Below are the Poisson's ratio, transverse speed of sound and longitudinal speed of sound of 14 crystals of space group C2/m that contain oxygen, all calculated with MACE-MPA-0 in MACE 0.3.16.

```
crystal,Poisson's ratio,transverse speed of sound (km/s),longitudinal speed of sound (km/s)
In2Ag3BiO6,0.369,1.9,4.212
GaInAu2O4,0.345,2.0,4.146
GaInAg2O4,0.337,2.4,4.922
GaInCu2O4,0.344,2.7,5.533
La4AlCuO8,0.317,2.8,5.340
NbO2,0.386,2.9,6.642
GdAlO3,0.308,3.3,6.180
Sr4TiSnO8,0.279,3.4,6.124
TaAlO4,0.306,3.5,6.668
Sr2ZrHfO6,0.271,3.6,6.477
HfTi2MoO8,0.321,3.8,7.377
Ca2ScRuO6,0.316,3.8,7.334
Mg4SiSnO8,0.280,4.3,7.750
Li3AlGa2O6,0.238,4.4,7.582
```

Of all the crystals here, Li3AlGa2O6 has the highest transverse speed of sound (4.4 km/s) and In2Ag3BiO6 the lowest (1.9 km/s). There is a tendency for a higher longitudinal speed of sound to come with a higher transverse speed of sound. Compare NbO2 with Sr4TiSnO8. The longitudinal speed of sound of NbO2 is higher (6.642 km/s against 6.124 km/s), and still its transverse speed of sound of 2.9 km/s is lower than that of Sr4TiSnO8, which is 3.4 km/s. The 4 crystals that contain indium have a mean transverse speed of sound of 2.2 km/s, and the others one of 3.6 km/s. Each step down the group in GaInCu2O4 2.7 km/s, GaInAg2O4 2.4 km/s, GaInAu2O4 2.0 km/s gives a lower value of the transverse speed of sound.